### A table of density, formation energy and mean nearest-neighbour distance for crystals of four elements

Using rSCAN in GPAW, we calculated the density, formation energy and mean nearest-neighbour distance of 14 crystals of four elements, and the results are listed below. The mean atomic mass is not a calculated result. It follows directly from the formula.

```
crystal     structure  mean atomic mass (u)  density (g/cm³)  formation energy (eV/atom)  mean nearest-neighbour distance (Å)
Li2CuHgSb2       P3m1                    87             6.89                      -0.319                               2.7261
AlGaSbAs         P3m1                    73             4.67                      -0.336                               2.5214
Mg2Cu2AsP       P-6m2                    47             4.79                      -0.398                               2.4969
ScCuTeS          Pmm2                    67             5.14                      -1.110                               2.4581
Ga6SbAs2P3       P3m1                    65             4.79                      -0.398                               2.4177
ZnAl2SiAs4      I-42m                    56             4.18                      -0.458                               2.4009
Ba2ScTaO6       Fm-3m                    60             7.09                      -3.487                               2.1946
SrAl2B2Se7        R32                    60             3.17                      -0.750                               2.1227
LaScTa2O8         I-4                    56             7.50                      -3.413                               1.9575
GaInCu2O4       P-3m1                    47             6.35                      -1.367                               1.9097
Si2GeSnO8        Immm                    31             5.64                      -2.251                               1.8231
InBPN            P3m1                    43             5.13                      -0.243                               1.8165
GaBPN            P3m1                    31             4.38                      -0.496                               1.7772
AlBPN            P3m1                    21             3.00                      -0.881                               1.7687
```

On the whole, mean nearest-neighbour distance and mean atomic mass go together here: where the mean nearest-neighbour distance is larger, the mean atomic mass is usually higher too. Counterexample: Mg2Cu2AsP, mean nearest-neighbour distance 2.4969 Å, mean atomic mass 47 u, against Ba2ScTaO6, mean nearest-neighbour distance 2.1946 Å, mean atomic mass 60 u. The mean nearest-neighbour distance is larger for Mg2Cu2AsP, the mean atomic mass lower.

The table spans mean nearest-neighbour distance values from 1.7687 Å for AlBPN up to 2.7261 Å for Li2CuHgSb2. Consider the series AlBPN 1.7687 Å, GaBPN 1.7772 Å, InBPN 1.8165 Å, where one element moves down its group. Each step raises the mean nearest-neighbour distance.